Each row gives the calculated shear modulus, bulk modulus and volume per atom for one of 10 crystals of space group C2/c. The calculations used rigid-ion Morse, run in LAMMPS 22 Jul 2025.

| crystal | shear modulus (GPa) | bulk modulus (GPa) | volume per atom (Å³) |
|---|---|---|---|
| SiGe2SnO8 | 143.7 | 271.32 | 9.724 |
| Al2SiO5 | 115.3 | 269.85 | 8.487 |
| ZrSi2O6 | 70.6 | 127.52 | 12.616 |
| SrNiSi2O6 | 60.2 | 112.02 | 11.742 |
| MgZnSi2O6 | 57.6 | 96.56 | 11.106 |
| SrZnSi2O6 | 56.8 | 109.70 | 11.713 |
| MgTiO3 | 40.8 | 72.21 | 11.981 |
| SrCoGe2O6 | 39.2 | 84.67 | 13.096 |
| Ba2MnO3 | 27.3 | 60.11 | 18.287 |
| Sr2MnO3 | 24.3 | 63.00 | 16.029 |

The volume per atom ranges from 8.487 Å³ for Al2SiO5 to 18.287 Å³ for Ba2MnO3. The shear modulus and the volume per atom broadly move in opposite directions across the table. The trend does not hold for ZrSi2O6 against SrZnSi2O6. Although ZrSi2O6 has a higher shear modulus, 70.6 GPa compared with 56.8 GPa, its volume per atom of 12.616 Å³ is larger than the 11.713 Å³ of SrZnSi2O6. Dividing the table by whether the crystals contain silicon gives 6 crystals with a mean volume per atom of 10.898 Å³ and a remainder with a mean of 14.848 Å³.